Calculated maximum zone-centre phonon frequency without LO shift, longitudinal speed of sound, shear modulus and elastic constant C12 of crystals that contain zinc

Each of the 14 crystals that contain zinc below was calculated with Stillinger-Weber in LAMMPS, and the table gives the resulting maximum zone-centre phonon frequency without LO shift, longitudinal speed of sound, shear modulus and elastic constant C12.

```json
[
  {"crystal": "Zn4CdS5", "structure": "I-4m2", "max. phonon at Γ, no LO shift (cm⁻¹)": 464.44, "longitudinal speed of sound (km/s)": 5.1, "shear modulus (GPa)": 26.16, "C12 (GPa)": 49},
  {"crystal": "Zn7Se2S5", "structure": "I-4m2", "max. phonon at Γ, no LO shift (cm⁻¹)": 463.68, "longitudinal speed of sound (km/s)": 5.2, "shear modulus (GPa)": 28.25, "C12 (GPa)": 57},
  {"crystal": "Zn4CdTeS4", "structure": "R3m", "max. phonon at Γ, no LO shift (cm⁻¹)": 446.71, "longitudinal speed of sound (km/s)": 5.6, "shear modulus (GPa)": 37.53, "C12 (GPa)": 80},
  {"crystal": "Zn3Hg3TeS5", "structure": "P3m1", "max. phonon at Γ, no LO shift (cm⁻¹)": 441.54, "longitudinal speed of sound (km/s)": 4.5, "shear modulus (GPa)": 29.29, "C12 (GPa)": 73},
  {"crystal": "Zn5HgSe3S3", "structure": "P3m1", "max. phonon at Γ, no LO shift (cm⁻¹)": 438.41, "longitudinal speed of sound (km/s)": 4.7, "shear modulus (GPa)": 30.93, "C12 (GPa)": 54},
  {"crystal": "Zn2TeS", "structure": "P-4m2", "max. phonon at Γ, no LO shift (cm⁻¹)": 423.24, "longitudinal speed of sound (km/s)": 5.2, "shear modulus (GPa)": 33.87, "C12 (GPa)": 60},
  {"crystal": "ZnCd3S4", "structure": "P-43m", "max. phonon at Γ, no LO shift (cm⁻¹)": 417.02, "longitudinal speed of sound (km/s)": 5.0, "shear modulus (GPa)": 38.56, "C12 (GPa)": 43},
  {"crystal": "Zn5Te4S", "structure": "R3m", "max. phonon at Γ, no LO shift (cm⁻¹)": 398.90, "longitudinal speed of sound (km/s)": 4.4, "shear modulus (GPa)": 26.76, "C12 (GPa)": 57},
  {"crystal": "Zn3Cd3Te5S", "structure": "P3m1", "max. phonon at Γ, no LO shift (cm⁻¹)": 343.78, "longitudinal speed of sound (km/s)": 3.7, "shear modulus (GPa)": 21.94, "C12 (GPa)": 36},
  {"crystal": "Zn3TeSe2", "structure": "I-4m2", "max. phonon at Γ, no LO shift (cm⁻¹)": 323.61, "longitudinal speed of sound (km/s)": 4.6, "shear modulus (GPa)": 31.08, "C12 (GPa)": 45},
  {"crystal": "ZnCdSe2", "structure": "P3m1", "max. phonon at Γ, no LO shift (cm⁻¹)": 317.88, "longitudinal speed of sound (km/s)": 4.2, "shear modulus (GPa)": 30.09, "C12 (GPa)": 43},
  {"crystal": "Zn4Te3Se", "structure": "I-42m", "max. phonon at Γ, no LO shift (cm⁻¹)": 305.19, "longitudinal speed of sound (km/s)": 4.2, "shear modulus (GPa)": 25.82, "C12 (GPa)": 51},
  {"crystal": "Zn4HgTe5", "structure": "R3m", "max. phonon at Γ, no LO shift (cm⁻¹)": 275.34, "longitudinal speed of sound (km/s)": 3.5, "shear modulus (GPa)": 18.72, "C12 (GPa)": 38},
  {"crystal": "ZnHg3Te4", "structure": "P-4m2", "max. phonon at Γ, no LO shift (cm⁻¹)": 256.68, "longitudinal speed of sound (km/s)": 2.9, "shear modulus (GPa)": 15.45, "C12 (GPa)": 29}
]
```

- The elastic constant C12 ranges from 29 GPa for ZnHg3Te4 up to 80 GPa for Zn4CdTeS4.
- In most cases a crystal whose longitudinal speed of sound is higher than another's also has an elastic constant C12 that is higher.
- One case against the tendency: Zn4CdS5 has a longitudinal speed of sound of 5.1 km/s and Zn3Hg3TeS5 one of 4.5 km/s, but the elastic constant C12 of Zn4CdS5 (49 GPa) is lower than that of Zn3Hg3TeS5 (73 GPa).
- The 9 crystals that contain sulfur have a mean elastic constant C12 of 57 GPa, the others one of 41 GPa.